Table of band gap, mean nearest-neighbour distance and ionisation energy for sheets that contain zirconium

In this experiment 11 sheets that contain zirconium were calculated with LDA in CP2K, and their band gap, mean nearest-neighbour distance and ionisation energy are set out below.

```
crystal           form  band gap (eV)  mean nearest-neighbour distance (Å)  ionisation energy (eV)
ZrNCl     single layer           1.90                                2.306                    6.95
ZrBrN         2 layers           1.73                                2.318                    6.72
ZrS3      single layer           1.00                                2.323                    5.98
ZrS2          2 layers           0.86                                2.528                    6.51
Zr3Se2S4      2 layers           0.49                                2.547                    6.06
ZrCl2     single layer           0.54                                2.572                    4.64
Zr3Se4S2  single layer           0.42                                2.580                    5.83
Zr2Se3S       2 layers           0.24                                2.589                    5.74
ZrSe2     single layer           0.30                                2.656                    5.66
ZrBr2     single layer           0.57                                2.712                    4.50
ZrI2      single layer           0.42                                2.895                    4.24
```

The highest ionisation energy belongs to ZrNCl (6.95 eV) and the lowest to ZrI2 (4.24 eV). On the whole, the mean nearest-neighbour distance is smaller where the ionisation energy is higher. A departure from this is found for Zr2Se3S and ZrCl2. Although the ionisation energy of Zr2Se3S is higher (5.74 eV versus 4.64 eV), its mean nearest-neighbour distance is larger (2.589 Å versus 2.572 Å).